### Worked example: formation energy and volume per atom of crystals of two elements

Using GPAW 26.7.0 at the PBE level, we computed the formation energy and volume per atom of 9 crystals of two elements. The table collects these results. Mind that the mean atomic mass was not calculated in the same sense as the other columns: it is fixed by the chemical formula.

| crystal | formation energy (eV/atom) | mean atomic mass (u) | volume per atom (Å³) |
|---|---|---|---|
| CuIr3 (P-6m2) | 0.107 | 160 | 14.1 |
| Ag2Sn3 (P-3m1) | 0.072 | 114 | 25.1 |
| CoPd (P3m1) | 0.050 | 83 | 13.4 |
| GaAs (NiAs type) | -0.013 | 72 | 19.9 |
| IrRu5 (R32) | -0.035 | 116 | 13.8 |
| PdS (P4_2/m) | -0.365 | 69 | 17.7 |
| Ga2Se3 (R-3c) | -0.413 | 75 | 22.3 |
| BaB6 (Pm-3m) | -0.415 | 29 | 11.1 |
| MgO (P6_3mc) | -2.591 | 20 | 12.3 |

The formation energy is highest for CuIr3, at 0.107 eV/atom, and lowest for MgO, at -2.591 eV/atom. In most cases, the crystal with the higher mean atomic mass also has the higher formation energy. The tendency does not hold for IrRu5 and CoPd. The mean atomic mass of IrRu5 is higher, 116 u against 83 u, but its formation energy, -0.035 eV/atom, is lower than that of CoPd, 0.050 eV/atom.